Calculated minimum direct gaps for 17 crystals of space group Pmm2 that contain oxygen. Method SCAN, program VASP. Structures relaxed beforehand with PBEsol. The mean atomic mass column comes from the formula, not from the calculations.

```
crystal	mean atomic mass (u)	minimum direct gap (eV)
Na2TaNbO6	41.58	2.55
CaTi2PbO6	43.90	3.04
ZrHf2TiO8	52.01	2.73
CaSn2PbO6	58.07	2.87
K2TaNbO6	44.80	2.45
Sr2HfTiO6	49.76	3.18
ZrTiPb2O6	64.95	2.73
Ba2TaBiO6	76.06	2.51
Ti2SnPb3O9	65.34	2.48
HfTiPb2O6	73.68	2.76
BaSrTi2O6	41.67	2.59
Ca2NbBiO6	47.80	2.16
ZrTi2Pb3O9	63.50	2.65
Zr2GeSnO8	41.81	1.37
BaTi2PbO6	53.63	2.56
Ba2SrZr3O9	52.00	4.05
Sr2ZrSnO6	48.12	3.66
```

- Of all entries, Ba2SrZr3O9 has the largest minimum direct gap and Zr2GeSnO8 the smallest (4.05 eV and 1.37 eV).
- Checked mean atomic mass against minimum direct gap: no clear connection in these data.
- 4 crystals contain strontium. Their mean minimum direct gap is 3.37 eV, against 2.53 eV for the rest.